### Point defects in crystals that contain nickel: distance to the site's neighbours and change in volume per atom

For 16 point defects in crystals that contain nickel we calculated the distance to the site's neighbours and change in volume per atom with PET-OMAD-S, using UPET 0.3.1, and the results are collected in the following table.

| crystal | crystal structure | defect | mean distance to neighbours (Å) | change in volume (%) |
|---|---|---|---|---|
| LuNiBi | I-4m2 | Pb-doped, −1% biaxial strain in the (001) plane, cell of 24 atoms | 2.7310 | -0.070 |
| Ni3PtSi4 | R3 | 25% Ge | 2.6726 | 2.865 |
| NiPd2IrGe2 | P4/nmm | 25% In | 2.6723 | 3.938 |
| Mg3Ni3As4 | P-43m | Al-doped, cell of 30 atoms | 2.6622 | -0.686 |
| Al3CoNiRu | P3m1 | Si-doped, cell of 36 atoms | 2.6494 | -0.438 |
| NiPdSi | P-62m | 11.1% Pt | 2.6294 | 0.144 |
| Al2NiCu | P4/mmm | 25% Pt | 2.5835 | 3.073 |
| AlNi | CsCl type | Sn-doped, cell of 32 atoms | 2.5638 | 1.901 |
| TaNi2 | I4/mmm | 20% Ti | 2.5565 | -1.052 |
| CoNiSi2 | Pmn2_1 | 12.5% Sb, −1.5% biaxial strain in the (100) plane | 2.5408 | 4.188 |
| NiSi | Pmmn | Cu-doped, cell of 32 atoms | 2.4999 | 0.600 |
| LaNiBN | P4/nmm | 25% F | 2.4940 | 3.052 |
| Ni3Pd2Pt3Si4 | Pm | As-doped, cell of 24 atoms | 2.4656 | 1.777 |
| CoNi3Si8 | I4/mmm | As-doped, cell of 24 atoms | 2.3791 | 1.778 |
| CoNi2Si6 | P-3m1 | 12.5% Fe | 2.2877 | -0.474 |
| CaNi2As2 | I4/mmm | Si-doped, cell of 25 atoms | 2.2815 | -0.883 |

The largest distance to the site's neighbours belongs to Pb-doped LuNiBi (2.7310 Å). The smallest distance to the site's neighbours belongs to Si-doped CaNi2As2 (2.2815 Å). The distance to the site's neighbours does not follow the change in volume per atom in any obvious direction for this set.